### Gap between filled and empty levels and defect formation energy across a set of point defects in crystals that contain selenium

Using VASP 6.6.1 at the rVV10 level, we computed the gap between filled and empty levels and defect formation energy of 6 point defects in crystals that contain selenium. The table collects these results.

| crystal | crystal structure | defect | gap between filled and empty levels (eV) | defect formation energy (eV) |
|---|---|---|---|---|
| WMo3Te4Se4 | P3m1 | W-on-Mo antisite (site 3 of 3), cell of 36 atoms | 0.39 | 0.506 |
| SbAsSe3 | Pnma | Se interstitial, cell of 41 atoms | 0.40 | 0.980 |
| GeSe | Pnma | Ge-on-Se antisite, cell of 32 atoms | 0.13 | 2.533 |
| Ga4TeSe3 | P3m1 | Se vacancy (site 3 of 3), cell of 31 atoms | 0.24 | 2.703 |
| Mo4Te5Se3 | Cm | Mo vacancy (site 4 of 4), cell of 23 atoms | 0.00 | 3.432 |
| Zr2Hf3SeS9 | Cm | Hf vacancy (next to 4 S and 2 Se), cell of 29 atoms | 0.00 | 7.020 |

In most cases, the crystal with the larger gap between filled and empty levels has the lower defect formation energy. Compare the Se interstitial in SbAsSe3 with the W-on-Mo antisite in WMo3Te4Se4. Although the Se interstitial in SbAsSe3 has the larger gap between filled and empty levels of the two (0.40 eV against 0.39 eV), its defect formation energy of 0.980 eV is higher than the 0.506 eV of the W-on-Mo antisite in WMo3Te4Se4. Each defect is neutral, and its energy is taken with the pure elements as the source and sink of atoms.